Table of refractive index, band gap, density and volume per atom for crystals of three elements

The table lists refractive index, band gap, density and volume per atom for 13 crystals of three elements, calculated with PBEsol in Quantum ESPRESSO 7.5.

| crystal | structure | long-wavelength refractive index | band gap (eV) | density (g/cm³) | volume per atom (Å³) |
|---|---|---|---|---|---|
| Hf3SnO8 | P-4m2 | 2.26 | 2.576 | 9.77 | 11.1 |
| Hg2IBr | I4mm | 2.80 | 1.443 | 7.86 | 32.1 |
| HfSi5N8 | I-4 | 2.30 | 3.371 | 4.89 | 10.5 |
| NaNbO3 | P4mm | 2.33 | 1.713 | 4.40 | 12.4 |
| CsNbF6 | R-3 | 1.49 | 5.589 | 3.78 | 18.7 |
| SrHF | half-Heusler | 1.68 | 4.406 | 3.74 | 15.9 |
| Ca2SbI | P3m1 | 2.43 | 1.558 | 3.63 | 37.6 |
| Cs4Cl3F | Pm-3m | 1.57 | 4.484 | 3.57 | 38.2 |
| Ca3SeS2 | P-3m1 | 2.33 | 1.925 | 3.13 | 23.3 |
| HfTiO4 | P321 | 1.66 | 3.589 | 3.09 | 26.0 |
| NaLiSe | P4/nmm | 2.14 | 2.399 | 3.06 | 19.7 |
| RbKTe | half-Heusler | 1.88 | 2.021 | 2.97 | 46.9 |
| Mg3PCl3 | Pm-3m | 2.15 | 2.276 | 2.49 | 20.0 |

Hg2IBr has the highest refractive index in the table (2.80), and CsNbF6 has the lowest refractive index (1.49). A higher refractive index generally goes with a smaller band gap here, though not in every case.

Not every pair fits. Although the refractive index of HfSi5N8 is higher than that of RbKTe (2.30, 1.88), its band gap, 3.371 eV, is larger than the 2.021 eV of RbKTe. Mean refractive index: 1.58 for the 3 crystals that contain fluorine, 2.23 for the remaining ones.